# Computed band gaps of crystals that contain tellurium

Calculated values of band gaps follow for 18 crystals that contain tellurium. Method: HSE06. Program: the unnamed code. Geometry relaxation was done with a different method, PBE, before these calculations. Mean atomic mass comes from the chemical formula, not from the calculations.

| crystal | band gap (eV) | mean atomic mass (u) |
|---|---|---|
| MoTeO6 (I4/m) | 1.942 | 39.9 |
| SnTeO5 (Pnma) | 0.808 | 46.6 |
| Ba2CaTeO6 (I4/m) | 4.805 | 53.8 |
| Na2Nb2Te3O3 (R3m) | 0.000 | 66.3 |
| V2Te2S (P-6m2) | 0.000 | 77.8 |
| KFeTe2 (C2/c) | 1.247 | 87.5 |
| Cd3TeS2 (P3m1) | 0.692 | 88.2 |
| NiTe (NiAs type) | 0.000 | 93.1 |
| Cr3Te4 (C2/m) | 0.000 | 95.2 |
| InBiTeS2 (Imm2) | 1.842 | 103.1 |
| Sn4PbTe2S3 (R3m) | 0.224 | 103.3 |
| MnTe2 (Fd-3m) | 0.000 | 103.4 |
| InMo3Te3 (P6_3/m) | 0.000 | 112.2 |
| TaTeS (F-43m) | 0.000 | 113.5 |
| Cd5Te4Se (R3m) | 1.151 | 115.1 |
| CdTe (P3_221) | 0.792 | 120.0 |
| Zn2Pb2Te3Se (R3m) | 1.249 | 125.9 |
| CdHgTeSe (P3m1) | 0.344 | 129.9 |

With 1.247 eV and 1.249 eV, KFeTe2 and Zn2Pb2Te3Se match in band gap. In mean atomic mass they differ, at 87.5 u and 125.9 u. There is no clear trend between the band gap and the mean atomic mass here. Grouped by whether they contain oxygen: mean band gap is 1.889 eV for the 4 that do and 0.539 eV for those that do not.